Change in volume per atom and distance to the site's neighbours of point defects in crystals that contain hafnium

Values of change in volume per atom and distance to the site's neighbours for 8 point defects in crystals that contain hafnium are given below. They were calculated with MACE 0.3.16 at the MACE-MPA-0+D3(BJ) level.

| crystal | crystal structure | defect | change in volume (%) | mean distance to neighbours (Å) |
|---|---|---|---|---|
| Hf4TeSe7 | Pm | S-doped, cell of 24 atoms | -0.82 | 2.535 |
| HfTiPb2O6 | Pmm2 | 8.33% F | 2.06 | 2.137 |
| HfSi2SnO8 | I-4m2 | Sb-doped, cell of 48 atoms | 0.79 | 2.223 |
| HfSn2SeS5 | P3m1 | 20% Sb | 4.73 | 3.059 |
| HfSn3S8 | Cm | Sb-doped, cell of 24 atoms | 0.23 | 2.605 |
| Hf2N2O | C2/m | 16.7% C | 0.94 | 2.185 |
| HfCdB2O6 | R-3 | Ag-doped, cell of 40 atoms | 0.68 | 2.409 |
| Hf3Ti3N4O6 | Amm2 | 8.33% Cl | 2.14 | 2.571 |

The largest change in volume per atom is found for HfSn2SeS5 with 20% Sb, with 4.73 %. The smallest is found for S-doped Hf4TeSe7, with -0.82 %. Knowing the change in volume per atom of a crystal here says little about its distance to the site's neighbours.